Screening results: minimum direct gaps for crystals that contain magnesium

Using Quantum ESPRESSO with WC, we computed the minimum direct gaps for a set of 12 crystals that contain magnesium, listed in the table that follows. Structural relaxation was done in a separate step with PBE, ahead of these calculations. Mean atomic masses are included for reference. They come from the formulas, not from the calculations.

```json
[
  {"crystal": "SrMgF4 (Pmn2_1)", "minimum direct gap (eV)": 5.9, "mean atomic mass (u)": 31.32},
  {"crystal": "MgPbF4 (Pmn2_1)", "minimum direct gap (eV)": 4.6, "mean atomic mass (u)": 51.25},
  {"crystal": "Mg2ZnO3 (Immm)", "minimum direct gap (eV)": 3.2, "mean atomic mass (u)": 27.00},
  {"crystal": "Mg2HfTiO6 (Pmm2)", "minimum direct gap (eV)": 3.1, "mean atomic mass (u)": 37.10},
  {"crystal": "MgTi2O5 (Cmcm)", "minimum direct gap (eV)": 2.8, "mean atomic mass (u)": 25.00},
  {"crystal": "MgTe (wurtzite)", "minimum direct gap (eV)": 2.2, "mean atomic mass (u)": 75.95},
  {"crystal": "Mg5TeSe4 (I-4m2)", "minimum direct gap (eV)": 1.9, "mean atomic mass (u)": 56.50},
  {"crystal": "SrMg2N2 (P-3m1)", "minimum direct gap (eV)": 1.7, "mean atomic mass (u)": 32.85},
  {"crystal": "MgZn2SnO4 (P-42m)", "minimum direct gap (eV)": 0.9, "mean atomic mass (u)": 42.22},
  {"crystal": "MgPb2S3 (P-3m1)", "minimum direct gap (eV)": 0.7, "mean atomic mass (u)": 89.15},
  {"crystal": "MgHgS2 (P3m1)", "minimum direct gap (eV)": 0.6, "mean atomic mass (u)": 72.25},
  {"crystal": "LiMgP (P-62m)", "minimum direct gap (eV)": 0.6, "mean atomic mass (u)": 20.74}
]
```

Across this set, knowing the minimum direct gap of a crystal says little about its mean atomic mass.